## Formation energy, lattice thermal conductivity at 300 K and elastic constant C11 of crystals that contain gallium, calculated values

The following table gives the formation energy, lattice thermal conductivity at 300 K and elastic constant C11 for 7 crystals that contain gallium. These values come from PET-MAD-S 1.6 calculations carried out in UPET 0.3.1. The column of mean atomic mass is determined by the formula, not by the calculations.

| crystal | structure | formation energy (eV/atom) | mean atomic mass (u) | lattice thermal conductivity at 300 K (W/(m K)) | C11 (GPa) |
|---|---|---|---|---|---|
| Al2GaP3 | I-4m2 | -0.6647 | 36.10 | 47 | 153 |
| Al3GaInP5 | R3m | -0.6011 | 42.04 | 35 | 141 |
| GaIn6P7 | R3m | -0.3785 | 69.68 | 38 | 114 |
| Al4GaAs5 | I-4 | -0.5791 | 55.23 | 42 | 112 |
| Al2GaSbAs2 | P3m1 | -0.4137 | 65.88 | 26 | 110 |
| Al2GaIn2As5 | R3m | -0.4600 | 72.79 | 19 | 110 |
| Ga7Sb6As | R3m | -0.2525 | 92.40 | 22 | 97 |

The elastic constant C11 spans from 97 GPa for Ga7Sb6As to 153 GPa for Al2GaP3. A higher mean atomic mass is, in most cases, accompanied by a lower elastic constant C11.

Compared with Al4GaAs5, GaIn6P7 has a higher mean atomic mass (69.68 u against 55.23 u) but a higher elastic constant C11 (114 GPa against 112 GPa), contrary to the trend. For the 3 crystals that contain phosphorus, the mean elastic constant C11 is 136 GPa. The remaining crystals average 107 GPa.